Substitution energy, density of states near the Fermi level and distance to the site's neighbours for a set of cobalt-doped crystals

Using HSE06 in the unnamed code, we obtain the substitution energy, density of states near the Fermi level and distance to the site's neighbours of 10 cobalt-doped crystals. The table below lists the results.

| crystal | crystal structure | defect | substitution energy (eV) | DOS within 0.4 eV of the Fermi level (states/eV per atom) | mean distance to neighbours (Å) |
|---|---|---|---|---|---|
| Ti | hcp | Co-doped, cell of 36 atoms | 1.502 | 0.74 | 2.83 |
| Ni2Ge | P6_3/mmc | Co-doped, cell of 36 atoms | 1.114 | 0.40 | 2.59 |
| IrSn2 | fluorite | Co-doped, cell of 24 atoms | 1.597 | 0.36 | 2.67 |
| VIr3 | Cu3Au type | Co-doped, cell of 32 atoms | 1.350 | 0.36 | 2.64 |
| WN | WC type | Co-doped, cell of 36 atoms | -1.184 | 0.35 | 2.25 |
| Ni2Si3 | P6_3/mmc | Co-doped, cell of 30 atoms | 0.448 | 0.22 | 2.31 |
| Al3Ni2 | P-3m1 | Co-doped, cell of 45 atoms | 0.949 | 0.22 | 2.51 |
| Pd2Si | P-62m | Co-doped, cell of 27 atoms | 1.597 | 0.22 | 2.26 |
| NbAl5Ni2 | I4/mmm | Co-doped, cell of 32 atoms | 0.628 | 0.21 | 2.55 |
| NbN | WC type | Co-doped, cell of 36 atoms | 4.381 | 0.06 | 2.28 |

The density of states near the Fermi level ranges from 0.06 states/eV per atom for Co-doped NbN to 0.74 states/eV per atom for Co-doped Ti. Crystals with a higher density of states near the Fermi level tend to have a larger distance to the site's neighbours as well, though the relation is not strict. Co-doped WN and Co-doped NbAl5Ni2 go against this tendency: Co-doped WN has the higher density of states near the Fermi level (0.35 states/eV per atom against 0.21 states/eV per atom), yet its distance to the site's neighbours is smaller (2.25 Å against 2.55 Å).

Only neutral defects appear, and the reference for exchanged atoms is the pure elements.